### Crystals that contain aluminium and their calculated entropy at 298 K, formation energy, Young's modulus and elastic constant C11

Calculated values of the entropy at 298 K, formation energy, Young's modulus and elastic constant C11 are reported for 8 crystals that contain aluminium. Quantum ESPRESSO was used throughout, with PBEsol as the method.

```
crystal    structure  entropy at 298 K (J/(K·mol of atoms))  formation energy (eV/atom)  Young's modulus (GPa)  C11 (GPa)
Al3Ag     Cu3Au type                                  34.82                       0.019                     63      153.3
Al3InAs4       P-43m                                  30.45                      -0.367                     91      100.0
Al2AsP          R-3m                                  29.61                      -0.298                    126      161.2
Al3Rh     Cu3Au type                                  26.99                      -0.492                    138      216.9
Al2NiRu      Heusler                                  24.23                      -0.666                    240      274.1
Al2S3           R-3c                                  21.44                      -1.106                    142      183.0
AlBSbN           R3m                                  18.01                      -0.231                    150      215.7
InAlN2           R3m                                  16.51                      -0.653                    195      278.0
```

On the whole, crystals with a higher Young's modulus are found to have a lower entropy at 298 K. An exception is found for Al2NiRu and AlBSbN. The Young's modulus of Al2NiRu is higher (240 GPa against 150 GPa), yet its entropy at 298 K is higher (24.23 J/(K·mol of atoms) against 18.01 J/(K·mol of atoms)). Among the crystals considered, Al3Ag has the highest entropy at 298 K, at 34.82 J/(K·mol of atoms), while the lowest entropy at 298 K, 16.51 J/(K·mol of atoms), is obtained for InAlN2.